Data on point defects in crystals that contain chromium: distance to the site's neighbours and change in volume per atom

The table below lists the distance to the site's neighbours and change in volume per atom of 14 point defects in crystals that contain chromium, all calculated with CHGNet 0.3.0 in the chgnet package.

| crystal | crystal structure | defect | mean distance to neighbours (Å) | change in volume (%) |
|---|---|---|---|---|
| Cr3Ir | Pm-3n | 25% Co | 2.5178 | −2.53 |
| KCrS2 | R-3m | 25% Sr | 3.0584 | −1.27 |
| TaCrMoC3 | P3m1 | 25% V, +1% biaxial strain in the (0001) plane | 2.1766 | −0.86 |
| TaCr2 | cubic Laves | 12.5% Ti | 2.8867 | −0.65 |
| CrAuO2 | R-3m | 14.3% Zn | 1.9701 | −0.40 |
| MnCrSb2 | P-3m1 | 25% V | 2.7353 | −0.29 |
| LiCrRu2 | Heusler | Ir-doped, cell of 32 atoms | 2.5523 | −0.01 |
| MgCr2O4 | spinel | 12.5% Mn | 2.0491 | 0.17 |
| Cr3Rh | Pm-3n | Pt-doped, cell of 32 atoms | 2.6129 | 0.22 |
| CrWN2 | Pmm2 | 25% Ta | 2.1774 | 0.95 |
| LiCrO2 | R-3m | F-doped, cell of 28 atoms | 2.1954 | 1.16 |
| CrF2 | P2_1/c | Sb-doped, −1.2% biaxial strain in the (100) plane, cell of 36 atoms | 2.1993 | 4.61 |
| Cr4AlCuSe8 | F-43m | 12.5% I | 2.7787 | 4.61 |
| NaCrO2 | R-3m | S-doped, cell of 28 atoms | 2.2997 | 5.76 |

Within this set, knowing the change in volume per atom of a crystal says little about its distance to the site's neighbours. The change in volume per atom is largest for S-doped NaCrO2, at 5.76 %, and smallest for Cr3Ir with 25% Co, at −2.53 %.